This table covers 13 point defects in crystals that contain silicon. Its columns hold the maximum atomic spin moment and gap between filled and empty levels, which we obtain from r2SCAN+D3(BJ) calculations in the unnamed plane-wave code. All structures here are relaxed beforehand with r2SCAN.

```json
[
  {"crystal": "SiGeO4", "crystal structure": "C2", "defect": "F interstitial, cell of 37 atoms", "max. spin moment of an atom (μB)": 0.48, "gap between filled and empty levels (eV)": 1.2},
  {"crystal": "ZnSiO3", "crystal structure": "Imm2", "defect": "P-doped, cell of 50 atoms", "max. spin moment of an atom (μB)": 0.29, "gap between filled and empty levels (eV)": 1.1},
  {"crystal": "Ge2SiN4", "crystal structure": "Cc", "defect": "N vacancy (site 2 of 4), cell of 27 atoms", "max. spin moment of an atom (μB)": 0.10, "gap between filled and empty levels (eV)": 0.4},
  {"crystal": "TiSiC2", "crystal structure": "Cm", "defect": "10% Sb", "max. spin moment of an atom (μB)": 0.13, "gap between filled and empty levels (eV)": 0.0},
  {"crystal": "BeSiN2", "crystal structure": "Pna2_1", "defect": "In-doped, cell of 32 atoms", "max. spin moment of an atom (μB)": 0.23, "gap between filled and empty levels (eV)": 0.0},
  {"crystal": "Y2Si2O7", "crystal structure": "P2_1/m", "defect": "Zr-doped, cell of 44 atoms", "max. spin moment of an atom (μB)": 0.43, "gap between filled and empty levels (eV)": 1.0},
  {"crystal": "YScSi2O7", "crystal structure": "C2", "defect": "Al-doped, cell of 33 atoms", "max. spin moment of an atom (μB)": 0.54, "gap between filled and empty levels (eV)": 0.5},
  {"crystal": "ZrHfSi2O8", "crystal structure": "Cm", "defect": "25% V", "max. spin moment of an atom (μB)": 0.71, "gap between filled and empty levels (eV)": 1.2},
  {"crystal": "K6Si2O7", "crystal structure": "P2_1/c", "defect": "H interstitial, cell of 31 atoms", "max. spin moment of an atom (μB)": 0.07, "gap between filled and empty levels (eV)": 0.5},
  {"crystal": "Hf3SiO8", "crystal structure": "Immm", "defect": "Nb-doped, cell of 48 atoms", "max. spin moment of an atom (μB)": 0.46, "gap between filled and empty levels (eV)": 0.5},
  {"crystal": "YScSiO5", "crystal structure": "C2", "defect": "Cl-doped, cell of 32 atoms", "max. spin moment of an atom (μB)": 0.28, "gap between filled and empty levels (eV)": 0.6},
  {"crystal": "Si3GeO8", "crystal structure": "C2", "defect": "Ga-doped, cell of 48 atoms", "max. spin moment of an atom (μB)": 0.16, "gap between filled and empty levels (eV)": 0.0},
  {"crystal": "La2Si2O7", "crystal structure": "P2_1/m", "defect": "N-doped, cell of 44 atoms", "max. spin moment of an atom (μB)": 0.53, "gap between filled and empty levels (eV)": 1.4}
]
```

On the whole, the crystals with the larger gap between filled and empty levels also have the larger maximum atomic spin moment. Compare P-doped ZnSiO3 and Al-doped YScSi2O7. The gap between filled and empty levels of P-doped ZnSiO3 is larger, 1.1 eV against 0.5 eV, but its maximum atomic spin moment is smaller: 0.29 μB against 0.54 μB. The 10 crystals that contain oxygen have a mean maximum atomic spin moment of 0.40 μB, while the others average 0.15 μB.